This table summarises the bulk modulus, formation energy and elastic constant C11 of 12 crystals of space group P-6m2. Each value comes from a SevenNet-l3i5 calculation run in SevenNet 0.13.0.

| crystal | bulk modulus (GPa) | formation energy (eV/atom) | C11 (GPa) |
|---|---|---|---|
| Sr2Cd5Ni5 | 62.5 | -0.0918 | 78.0 |
| Sc6BiSb | 70.8 | -0.4365 | 99.1 |
| Y4As2S3 | 68.8 | -1.6019 | 102.7 |
| GaNi6Sn | 172.7 | -0.2401 | 247.5 |
| TaMnFe4 | 142.5 | -0.1144 | 249.4 |
| Ta4AlGeC2 | 178.9 | -0.5474 | 265.3 |
| Ni5CuRu | 187.7 | 0.0706 | 292.7 |
| Co5CuRu | 197.4 | 0.0628 | 301.8 |
| Co5Pd | 209.0 | 0.0149 | 306.1 |
| TaVCo6 | 246.3 | -0.2233 | 345.9 |
| TaVN2 | 334.5 | -0.9745 | 463.0 |
| CrMo3C2N2 | 356.7 | -0.2192 | 505.4 |

On the whole, the bulk modulus tends to rise with the elastic constant C11. Compare Y4As2S3 with Sc6BiSb: the former has the higher elastic constant C11, at 102.7 GPa against 99.1 GPa, but its bulk modulus of 68.8 GPa is lower than the 70.8 GPa of Sc6BiSb. The highest bulk modulus in the table belongs to CrMo3C2N2, at 356.7 GPa, and the lowest to Sr2Cd5Ni5, at 62.5 GPa.